For 7 crystals of space group C2/m the calculated lattice parameter c, band gap and lattice parameter b are given below. The calculations used SG4 and were run in VASP.

```
crystal   c (Å)  band gap (eV)  b (Å)
Al6PtRu5  6.673            0.0   5.96
Al6Pt5Ru  7.283            0.0   5.84
BiSbTe3   7.673            0.0   4.30
BiSbSe3   7.530            0.0   4.05
Ba2Cu2O3  5.500            1.8   4.03
ThZr2O6   7.209            4.4   3.93
ThTi2O6   7.017            3.0   3.81
```

The largest lattice parameter b in the table belongs to Al6PtRu5 (5.96 Å), the smallest to ThTi2O6 (3.81 Å). On the whole, the lattice parameter b falls as the band gap rises: where the band gap is larger, the lattice parameter b is mostly smaller. The tendency does not hold for ThZr2O6 and ThTi2O6. Although ThZr2O6 has the larger band gap, 4.4 eV compared with 3.0 eV, its lattice parameter b of 3.93 Å is larger than the 3.81 Å of ThTi2O6. The mean lattice parameter b is 3.92 Å for the 3 crystals that contain oxygen and 5.04 Å for the rest.